For 10 crystals that contain tungsten, the minimum optical phonon frequency, elastic constant C13 and elastic constant C11 were calculated with PET-OMAD-S in UPET 0.3.1 and are given in the table.

```
crystal          min. optical phonon at Γ (cm⁻¹)  C13 (GPa)  C11 (GPa)
WSnS5 (I4mm)                                  36       4.82          7
WPbO4 (I4_1/a)                                49      49.87        106
WSi2 (I4/mmm)                                258      99.10        392
Mg6WSO12 (R-3)                               147     100.69        252
Li2WGeO6 (R-3)                              −112     127.25        273
TiTaWC3 (I4mm)                               104     137.34        518
Zr3HfWC5 (R3m)                                87     151.33        458
VWSi2C4 (P3m1)                                82     151.56        346
TaNb2WB4 (R3m)                               107     159.96        433
Ta2WMoN4 (P3m1)                              101     186.44        595
```

Elastic constant C11 ranges from 7 GPa for WSnS5 to 595 GPa for Ta2WMoN4. On the whole, sorting by elastic constant C13 also sorts by elastic constant C11, with some departures. Li2WGeO6 goes against this: its elastic constant C13 is higher than that of WSi2 (127.25 GPa against 99.10 GPa), yet its elastic constant C11 is lower (273 GPa against 392 GPa). Mean elastic constant C11: 515 GPa for the 3 crystals that contain tantalum, 262 GPa for the rest. The table reports imaginary phonon frequencies as negative values. If one occurs, the structure is not stable in the form considered.